The table lists the Young's modulus and mean nearest-neighbour distance of 7 crystals that contain calcium, calculated with SevenNet-0 in SevenNet.

| crystal | structure | Young's modulus (GPa) | mean nearest-neighbour distance (Å) |
|---|---|---|---|
| Ca2PdCl2O2 | I4/mmm | 44.84 | 2.4071 |
| Ba2SrCaAg4Bi4 | C2/m | 34.96 | 3.0726 |
| Sr2CaO3 | P-3m1 | 133.03 | 2.5278 |
| CaMg2CdO4 | Cm | 72.08 | 2.0543 |
| CaZnFe4O8 | R3m | 139.21 | 2.0070 |
| Ba2SrCaCu4Bi4 | C2/m | 38.10 | 2.9674 |
| Ca2SnPbO6 | P4/mmm | 164.21 | 2.2181 |

In most cases, the crystal with the higher Young's modulus has the smaller mean nearest-neighbour distance. An exception: the Young's modulus of Sr2CaO3 is higher than that of Ca2PdCl2O2 (133.03 GPa against 44.84 GPa), but its mean nearest-neighbour distance is larger (2.5278 Å against 2.4071 Å). Mean nearest-neighbour distance: maximum 3.0726 Å (Ba2SrCaAg4Bi4), minimum 2.0070 Å (CaZnFe4O8).